**Crystals that contain selenium and their density and volume per atom**

We calculated density and volume per atom for 13 crystals that contain selenium with PET-OMAD-S, using UPET 0.3.1, and put the results in the table below. The mean atomic mass is fixed by the formula alone and isn't an output of the calculations. Calculations like these don't tell us whether all of these crystals can actually be made. Some of them exist only on paper.

```
crystal       structure  density (g/cm³)  mean atomic mass (u)  volume per atom (Å³)
SrSe2C2N2          C2/c              3.5                    43                20.091
V2SeS              Pmmn              6.3                    53                14.032
Zn2BeSe3          I-4m2              5.1                    63                20.456
Zn3CdTeSeS2          Cm              5.1                    72                23.430
Sr4Se3O           Pm-3m              4.6                    75                27.157
HgSe2C2              Pc              4.7                    77                26.910
Sr3CaSe4          Pm-3m              4.5                    77                28.723
Cd3SeS2           P-3m1              6.5                    80                20.589
Hf4SeS7             R3m              6.3                    85                22.380
InAgSe2           I-42d              5.8                    95                27.309
ZnCd3Te2Se2          Pm              5.7                   102                29.551
Zn2HgTe2Se         P3m1              6.5                   111                28.196
Zn2Pb2Te2SeS       P3m1              5.9                   114                32.102
```

There's a general trend here: the larger the volume per atom, the higher the mean atomic mass, more or less. Sr4Se3O and Cd3SeS2 don't follow the trend. The volume per atom of Sr4Se3O is 27.157 Å³, that of Cd3SeS2 20.589 Å³, yet Sr4Se3O has the lower mean atomic mass: 75 u against 80 u. Sr3CaSe4 and Hf4SeS7 don't follow it either: Sr3CaSe4 has the larger volume per atom, 28.723 Å³ to 22.380 Å³ for Hf4SeS7, but a mean atomic mass of 77 u, which is lower than the 85 u of Hf4SeS7. Of the crystals listed, 4 contain tellurium. Their volume per atom averages 28.320 Å³, against 23.072 Å³ for the remaining ones. The largest volume per atom in the table belongs to Zn2Pb2Te2SeS, at 32.102 Å³, and the smallest to V2SeS, at 14.032 Å³. Sr3CaSe4 and Zn2HgTe2Se show that matching volume per atom doesn't mean matching mean atomic mass: 28.723 Å³ and 28.196 Å³ for volume per atom, but 77 u and 111 u for mean atomic mass.